## Calculated surface energy and mean nearest-neighbour distance of films with (11-20) faces

Each of the 7 films with (11-20) faces in the table was calculated with PBEsol in Quantum ESPRESSO 7.5, and the columns give the resulting surface energy and mean nearest-neighbour distance.

| crystal | crystal structure | film | surface energy (J/m²) | mean nearest-neighbour distance (Å) |
|---|---|---|---|---|
| Zn2SeS(11-20) | R3m | 7.8 Å | 0.4 | 2.303 |
| Na2PdC2(11-20) | P-3m1 | 8.9 Å | 0.4 | 1.899 |
| NaSbO3(11-20) | R-3 | 10.7 Å | 1.1 | 2.043 |
| GaInN2(11-20) | R3m | 6.7 Å | 1.4 | 1.943 |
| TiP(11-20) | P6_3/mmc | 8.6 Å | 2.0 | 2.374 |
| Ti2NiPtGe2(11-20) | R3m | 4.1 Å | 2.1 | 2.352 |
| WMo6(11-20) | R-3 | 5.9 Å | 3.4 | 2.584 |

Most crystals with a larger mean nearest-neighbour distance also show a higher surface energy, although the pattern is not strict. Zn2SeS(11-20) has a larger mean nearest-neighbour distance than GaInN2(11-20) (2.303 Å against 1.943 Å), yet its surface energy is lower: 0.4 J/m² against 1.4 J/m². The largest mean nearest-neighbour distance in the table belongs to WMo6(11-20) (2.584 Å), the smallest to Na2PdC2(11-20) (1.899 Å).